This table lists the change in volume per atom, density of states near the Fermi level and distance to the site's neighbours of 10 point defects in crystals that contain zinc. The values were calculated with r2SCAN in VASP 6.6.1.

```
crystal	crystal structure	defect	change in volume (%)	DOS within 0.4 eV of the Fermi level (states/eV per atom)	mean distance to neighbours (Å)
HfZn2	cubic Laves	6.25% Ta	-0.5	0.86	3.0140
Y2ZnPt	P4/mmm	25% Ga	-0.2	0.54	3.2721
NaZnSb	P4/nmm	Ag-doped, cell of 24 atoms	-0.1	0.15	2.8403
MgZn2	cubic Laves	Sc-doped, cell of 24 atoms	0.7	0.29	3.0379
Zn3Pt3Sn2	Pmm2	16.7% Al	0.8	0.28	2.8965
LaZnHg2	Heusler	In-doped, cell of 32 atoms	1.0	0.41	3.2174
Zn5Cd	P-6m2	In-doped, cell of 24 atoms	3.3	0.28	2.8650
ZnCuTeS	R3m	14.3% Sb	3.4	0.39	2.6587
Zn2CdCuO4	P3m1	25% F	3.5	0.23	2.2988
LiZn3	P6_3/mmc	16.7% Ag	3.5	0.26	2.7298
```

Compare Ag-doped NaZnSb and In-doped Zn5Cd. Their distance to the site's neighbours is almost the same, 2.8403 Å and 2.8650 Å. Their change in volume per atom is not, with −0.1 % for Ag-doped NaZnSb and 3.3 % for In-doped Zn5Cd. Most crystals with a larger distance to the site's neighbours show a smaller change in volume per atom. This does not have to hold for every pair. Comparing In-doped LaZnHg2 and Ag-doped NaZnSb shows an exception. The distance to the site's neighbours is larger for In-doped LaZnHg2 (3.2174 Å) than for Ag-doped NaZnSb (2.8403 Å). The change in volume per atom, however, is larger for In-doped LaZnHg2 (1.0 %) than for Ag-doped NaZnSb (−0.1 %).